The table below lists the elastic constant C11 and Young's modulus of 11 crystals of space group P4/mmm, calculated with SevenNet-l3i5 in SevenNet.

| crystal | C11 (GPa) | Young's modulus (GPa) |
|---|---|---|
| CsKSn2Br6 | 42.5 | 20 |
| Ba3MgP2O | 47.4 | 38 |
| BaAl4Si3 | 48.8 | 22 |
| Cd2TeS | 94.3 | 67 |
| Zn2SeS | 127.4 | 85 |
| La2TiRuO6 | 244.2 | 109 |
| Sr2AlBiO6 | 259.2 | 206 |
| FeCo6Pt | 270.3 | 220 |
| TiTaMo6 | 281.7 | 115 |
| BaHfAl2O6 | 288.9 | 271 |
| BaSrTa2O6 | 344.0 | 184 |

Of the crystals in the table, BaHfAl2O6 has the highest Young's modulus, 271 GPa, and CsKSn2Br6 the lowest, 20 GPa. In most cases, a crystal with a higher elastic constant C11 also has a higher Young's modulus, though this should be read as a tendency rather than a strict rule. TiTaMo6 is one case that doesn't fit. Its elastic constant C11 of 281.7 GPa is higher than the 259.2 GPa of Sr2AlBiO6. Its Young's modulus of 115 GPa is lower than the 206 GPa of Sr2AlBiO6.

These calculations do not show whether each crystal here can be made, and a few of them exist only on paper.